### Band gaps of crystals of two elements

Below are 9 crystals of two elements with their band gaps. The values come from LDA calculations run in Elk 10.4.9. The structures were relaxed with a different method, r2SCAN+D3(BJ), before these calculations. The mean atomic mass is given for reference. It is derived from the formula, not computed.

```
crystal    structure  band gap (eV)  mean atomic mass (u)
TaS2            R-3m           0.00                    82
SnS2            R-3m           0.88                    61
LiCl       rock salt           6.31                    21
BeS      zinc blende           2.90                    21
SiSe2           Ibam           1.55                    62
AlCl3            R-3           5.20                    33
ZrSe2       P6_3/mmc           0.00                    83
BaS2          I4/mmm           1.06                    67
WS2         P6_3/mmc           0.93                    83
```

Splitting the table helps here. The 5 crystals that contain sulfur have a mean band gap of 1.15 eV, the others one of 3.27 eV. As a rule here, the mean atomic mass is lower in crystals whose band gap is larger. Compare BaS2 with SnS2. With 1.06 eV against 0.88 eV, BaS2 has the larger band gap. Its mean atomic mass, however, is higher, at 67 u against 61 u.